**Computed values of elastic constant C13, elastic constant C12 and minimum optical phonon frequency for crystals that contain oxygen**

The table below lists the elastic constant C13, elastic constant C12 and minimum optical phonon frequency of 17 crystals that contain oxygen, calculated with MACE-MPA-0+D3(BJ) in MACE.

| crystal | C13 (GPa) | C12 (GPa) | min. optical phonon at Γ (cm⁻¹) |
|---|---|---|---|
| LaLuO3 (P-3m1) | 98.05 | 147 | 59.1 |
| AlGaIn2O6 (P-6m2) | 120.74 | 144 | 87.4 |
| Hf2TiSnO8 (I-42m) | 101.09 | 143 | 75.0 |
| ZrZnO3 (R3c) | 110.99 | 139 | 76.7 |
| LaLuAl2O6 (P4/mmm) | 119.70 | 135 | -97.9 |
| AlAgPt3O8 (R3m) | 101.90 | 130 | 94.8 |
| ZnSiO3 (R3m) | 25.68 | 129 | 77.0 |
| Ca2ScBiO6 (R-3) | 86.91 | 120 | -32.6 |
| PbGeO3 (R32) | 98.44 | 117 | -31.6 |
| ZrGe2SnO6 (R3m) | 65.26 | 114 | 71.8 |
| HfZn2SnO6 (R3) | 85.22 | 112 | 49.1 |
| LiInO2 (R-3m) | 44.19 | 86 | 122.0 |
| HfTiPb2O6 (P4mm) | 86.05 | 84 | 19.8 |
| NaTaSO2 (P4/mmm) | 45.26 | 71 | -93.3 |
| Sr2InSbO6 (P4/mmm) | 56.70 | 64 | 39.6 |
| SrSc2B2O7 (R32) | 51.72 | 50 | 31.4 |
| AgIO4 (I-42m) | 13.43 | 36 | 59.8 |

Crystals with a higher elastic constant C12 tend to have a higher elastic constant C13 as well. ZnSiO3 and HfTiPb2O6 run against this tendency. ZnSiO3 has the higher elastic constant C12 of the two (129 GPa against 84 GPa), yet its elastic constant C13 is lower (25.68 GPa against 86.05 GPa). For AlAgPt3O8 and ZnSiO3 the elastic constant C12 is 130 GPa and 129 GPa, nearly equal, whereas the elastic constant C13 is clearly different, 101.90 GPa and 25.68 GPa. For clarity: imaginary phonon frequencies are recorded in the table as negative numbers. A structure with such frequencies is not stable in the form considered.